# Table: change in volume per atom and substitution energy of molybdenum-doped crystals

Below are 7 molybdenum-doped crystals. Their change in volume per atom and substitution energy come from calculations with MACE-MPA-0, run in MACE 0.3.16.

| crystal | crystal structure | defect | change in volume (%) | substitution energy (eV) |
|---|---|---|---|---|
| Ta | bcc | Mo-doped, cell of 32 atoms | -0.55 | -0.35 |
| Nb3Ge | Pm-3n | Mo-doped, cell of 32 atoms | -0.38 | -0.01 |
| InCuSe2 | I-42d | Mo-doped, cell of 32 atoms | -0.96 | 2.22 |
| HfTi3Si3Ge | Pm | Mo-doped, cell of 32 atoms | -0.42 | 0.98 |
| ZrHf3C4 | R-3m | Mo-doped, cell of 32 atoms | -1.33 | 2.29 |
| TaAgS3 | Cmcm | Mo-doped, cell of 30 atoms | -0.45 | 1.63 |
| TaRe2 | I4/mmm | Mo-doped, cell of 27 atoms | 0.26 | -0.37 |

- For most crystals here, the change in volume per atom and the substitution energy change in opposite directions. A larger change in volume per atom usually comes with a lower substitution energy.
- Mo-doped HfTi3Si3Ge and Mo-doped Ta go against this tendency. Mo-doped HfTi3Si3Ge has the larger change in volume per atom of the two (-0.42 % and -0.55 %), but its substitution energy of 0.98 eV is higher than that of Mo-doped Ta, which is -0.35 eV.
- The highest substitution energy in this set belongs to Mo-doped ZrHf3C4, and the lowest substitution energy belongs to Mo-doped TaRe2. Their values are 2.29 eV and -0.37 eV.
- It helps to look at a subset. Among the crystals, 3 contain tantalum. Their mean substitution energy is 0.30 eV, against 1.37 eV for the remaining ones.

The defects have no charge. When atoms are added or removed, they are exchanged with the pure elements, and the energies are given on that basis.